For 9 crystals of three elements we calculated the effective electron mass and minimum direct gap with LAK in VASP 6.6.1, and the results are gathered in the table below. The geometries were taken from an earlier relaxation with PBE.

| crystal | electron mass (mₑ) | minimum direct gap (eV) |
|---|---|---|
| NaAgS (Pnma) | 0.24 | 0.58 |
| GeSn2N4 (Pm) | 0.16 | 0.85 |
| YInN2 (I4_1/amd) | 0.21 | 1.98 |
| Lu2CdS4 (spinel) | 0.28 | 2.05 |
| Al2Ga3P5 (I-4m2) | 0.35 | 2.27 |
| Si4SnC5 (R3m) | 0.40 | 3.24 |
| AlGaO3 (R3c) | 0.34 | 4.74 |
| LuAlO3 (R3c) | 0.41 | 6.10 |
| NaBF4 (Cmcm) | 0.62 | 8.52 |

Looking at the minimum direct gap, the values span from 0.58 eV for NaAgS to 8.52 eV for NaBF4. There is a general tendency for the effective electron mass to be larger in crystals whose minimum direct gap is larger, with some exceptions. One exception to this is GeSn2N4, which has a larger minimum direct gap than NaAgS (0.85 eV against 0.58 eV), yet its effective electron mass of 0.16 mₑ is smaller than the 0.24 mₑ of NaAgS.